For 8 point defects in crystals that contain gallium, the table gives the defect formation energy and maximum gap near the Fermi level as calculated with PBE. The calculations were run in CP2K 2026.2.

```
crystal      crystal structure                                                                         defect  defect formation energy (eV)  max. gap near the Fermi level (eV)
AlGaO3                    C2/m                                      O vacancy (1-fold site), cell of 29 atoms                          5.38                                1.98
Sc2GaInO6                P-3m1                            O vacancy (next to 3 Ga and 1 Sc), cell of 29 atoms                          3.48                                1.43
AlGaIn2N4                   Cm                                      N vacancy (site 6 of 8), cell of 31 atoms                          2.59                                1.24
GaP                       R-3m  Ga-on-P antisite, +0.75% biaxial strain in the (0001) plane, cell of 28 atoms                          2.40                                0.38
GaSb3Te4Se2                  –                              Te vacancy (site 2 of 4), sheet, cell of 19 atoms                          1.00                                0.38
AlGa2InO6                   Cm                                              Li interstitial, cell of 31 atoms                          0.09                                1.92
Ga2AsP                   P-4m2                                             P-on-As antisite, cell of 32 atoms                         -0.24                                0.79
Sc2AlGaO6                   R3                                            Sc-on-Ga antisite, cell of 40 atoms                         -4.29                                4.32
```

In this table, the defect formation energy and the maximum gap near the Fermi level are not related in any clear way. Of all the crystals here, the O vacancy in AlGaO3 has the highest defect formation energy (5.38 eV), while the Sc-on-Ga antisite in Sc2AlGaO6 has the lowest (-4.29 eV). These are neutral defects, and the energies count atoms as exchanged with the pure elements.